For 8 crystals of space group Pm-3m, density and effective electron mass were computed with CP2K 2026.2 at the optB88-vdW level and are collected below.

| crystal | density (g/cm³) | electron mass (mₑ) |
|---|---|---|
| CsLi3F4 | 2.734 | 0.62 |
| Li3AgF4 | 3.626 | 0.57 |
| Cs3LiF4 | 3.956 | 0.55 |
| Rb4IBr3 | 3.398 | 0.36 |
| Rb4I3Br | 3.504 | 0.34 |
| Ba3GeS4 | 4.076 | 0.23 |
| Ba3PbS4 | 4.801 | 0.23 |
| SnPb3Te4 | 7.235 | 0.12 |

The data show a tendency for effective electron mass to be smaller where density is higher. For Li3AgF4 and Rb4IBr3, the trend is reversed: 3.626 g/cm³ against 3.398 g/cm³ in density, but 0.57 mₑ against 0.36 mₑ in effective electron mass, so the effective electron mass of Li3AgF4 is larger. A further exception is Cs3LiF4: its density of 3.956 g/cm³ is higher than the 3.504 g/cm³ of Rb4I3Br, yet its effective electron mass of 0.55 mₑ is larger than that of Rb4I3Br (0.34 mₑ). Among the 3 crystals that contain fluorine, the mean density is 3.439 g/cm³. For all others it is 4.603 g/cm³. The highest density in the table belongs to SnPb3Te4 (7.235 g/cm³), the lowest to CsLi3F4 (2.734 g/cm³).